# Crystals that contain sulfur: minimum direct gap, formation energy and density

This entry gives minimum direct gap, formation energy and density for 6 crystals that contain sulfur. The values come from LDA calculations in CP2K 2026.2. Mean atomic mass does not depend on the calculations. The formula fixes it.

| crystal | structure | minimum direct gap (eV) | mean atomic mass (u) | formation energy (eV/atom) | density (g/cm³) |
|---|---|---|---|---|---|
| AlPS4 | I222 | 2.257 | 31 | -0.6821 | 2.286 |
| ZnCd3S4 | P3m1 | 1.018 | 66 | -0.7086 | 4.808 |
| AgGaS2 | R3m | 0.608 | 60 | -0.4622 | 5.520 |
| Cd4Se3S | Cm | 0.494 | 90 | -0.5597 | 5.579 |
| Ge2TeS | Cm | 0.469 | 76 | -0.1844 | 5.635 |
| BiSb3Te3S3 | Cm | 0.295 | 105 | -0.2131 | 6.426 |

The order by minimum direct gap is the exact reverse of the order by density. The largest minimum direct gap is that of AlPS4, at 2.257 eV. The smallest minimum direct gap is that of BiSb3Te3S3, at 0.295 eV. Measured volumes are usually slightly larger than those from LDA. The densities here are therefore slightly high.